Computed values of maximum atomic spin moments for crystals with the cubic perovskite structure

VASP 6.6.1 calculations with r2SCAN provided the maximum atomic spin moments of the 16 crystals with the cubic perovskite structure in the table. The crystal structures were relaxed beforehand with PBE, a different method from the one used for these values. The mean atomic mass is not a result of the calculations. It follows from the chemical formula.

```
crystal,mean atomic mass (u),max. spin moment of an atom (μB)
RbMnF3,39.5,4.633
KMnF3,30.2,4.629
LaMnO3,48.4,3.727
KFeF3,30.4,3.669
LaFeO3,48.6,3.613
NdFeO3,49.6,3.518
NdNiO3,50.2,2.784
LaCrO3,47.8,2.734
KCoF3,31.0,2.693
RbVF3,38.7,2.691
KVH3,18.6,2.644
KNiF3,31.0,1.714
SrRuO3,47.3,1.603
RuPbO3,71.3,1.579
KTiH3,18.0,1.466
SrVO3,37.3,1.021
```

The maximum atomic spin moment ranges from 1.021 μB for SrVO3 to 4.633 μB for RbMnF3. No clear relation between the mean atomic mass and the maximum atomic spin moment is apparent in the table.